Calculated band gap, density and volume per atom of crystals of space group P-4m2 that contain sulfur

We calculated the band gap, density and volume per atom of 7 crystals of space group P-4m2 that contain sulfur with PBEsol, using GPAW. The results are collected in the table. One column, the mean atomic mass, comes from the formula rather than from the calculations.

```
crystal    band gap (eV)  density (g/cm³)  volume per atom (Å³)  mean atomic mass (u)
MgCdS2              2.03            3.543                23.530                 50.21
MgHgS2              1.12            5.006                23.969                 72.25
Cd3HgS4             0.58            5.563                24.851                 83.26
MgZnS2              2.54            3.063                20.842                 38.45
Pb2TeS              0.00            5.978                39.865                143.51
ZrHf2NbS8           0.00            5.710                19.331                 66.47
HfSnS4              0.00            5.651                20.834                 70.91
```

The largest volume per atom in the table belongs to Pb2TeS, at 39.865 Å³. The smallest belongs to ZrHf2NbS8, at 19.331 Å³. As a rule, the volume per atom is larger where the mean atomic mass is higher, though the rule is not strict. One exception is ZrHf2NbS8. Its mean atomic mass is higher than that of MgZnS2 (66.47 u against 38.45 u), and still its volume per atom, at 19.331 Å³, is smaller than that of MgZnS2, at 20.842 Å³. Along MgZnS2 20.842 Å³, MgCdS2 23.530 Å³, MgHgS2 23.969 Å³, where only one element moves down its group, the volume per atom rises step by step.